## Point defects in crystals that contain selenium: maximum gap near the Fermi level, change in volume per atom and distance to the site's neighbours

The maximum gap near the Fermi level, change in volume per atom and distance to the site's neighbours of 9 point defects in crystals that contain selenium are given below. Each value is a calculated result. The calculations used PBE in VASP.

```
crystal     crystal structure                                                              defect  max. gap near the Fermi level (eV)  change in volume (%)  mean distance to neighbours (Å)
CdSe                 wurtzite                                          Al-doped, cell of 36 atoms                                 0.5                  -0.3                             2.47
RbKPt4Se6                 R3m                                          Pd-doped, cell of 24 atoms                                 0.6                  -0.1                             2.55
Zn2Cd2SeS3                 Pm                                                            12.5% In                                 0.9                   1.3                             2.57
HgSe                   P3_221                                          Cd-doped, cell of 24 atoms                                 0.9                  -2.7                             2.64
Zn2SeS                   P3m1  Cu-doped, +3% biaxial strain in the (0001) plane, cell of 36 atoms                                 1.2                  -0.4                             2.42
Ga2CdSe4                  I-4                                          Al-doped, cell of 35 atoms                                 1.3                   0.1                             2.46
KNaSe                    Pnma                                                            12.5% Cd                                 1.3                   1.2                             3.00
LaSeBr                   Pnma                                                             12.5% S                                 1.5                  -1.6                             3.37
Be4Se3S                 P-43m                                          As-doped, cell of 32 atoms                                 2.2                   1.1                             2.23
```

The largest distance to the site's neighbours belongs to LaSeBr with 12.5% S, with 3.37 Å. The smallest belongs to As-doped Be4Se3S, with 2.23 Å. Knowing the change in volume per atom does not help to predict the distance to the site's neighbours for these crystals. 3 crystals contain sulfur. Their mean distance to the site's neighbours is 2.41 Å. The mean for the others is 2.75 Å.